The following table gives the density, volume per atom and minimum direct gap for 8 crystals of space group I4/mmm. The values are results of r2SCAN calculations run in VASP 6.6.1. The mean atomic mass is obtained from the formula of each compound and is therefore not an outcome of the calculations.

```
crystal      density (g/cm³)  volume per atom (Å³)  mean atomic mass (u)  minimum direct gap (eV)
CsAuI3                  5.51                42.847                   142                    0.830
SnPb4Se5                7.67                29.073                   134                    0.293
SrTa2Bi2O9              8.89                13.493                    72                    3.154
Cs2Sr2BrCl5             3.10                37.399                    70                    5.414
La2Mn2Se2O3             6.10                17.957                    66                    1.580
Ta2O5                   5.55                18.893                    63                    2.113
Ti3Bi4O12               8.15                12.567                    62                    2.773
Ba3Zr2O7                6.07                16.096                    59                    3.819
```

Crystals with a higher density tend to have a smaller volume per atom, although the relation is not strict. Against this tendency, SnPb4Se5 has a higher density than Ba3Zr2O7 (7.67 g/cm³ and 6.07 g/cm³) but a larger volume per atom (29.073 Å³ and 16.096 Å³). Although the atoms of SnPb4Se5 occupy more volume than those of Ba3Zr2O7, SnPb4Se5 has the higher density. This follows entirely from the mean atomic mass, which is 134 u for SnPb4Se5 and 59 u for Ba3Zr2O7.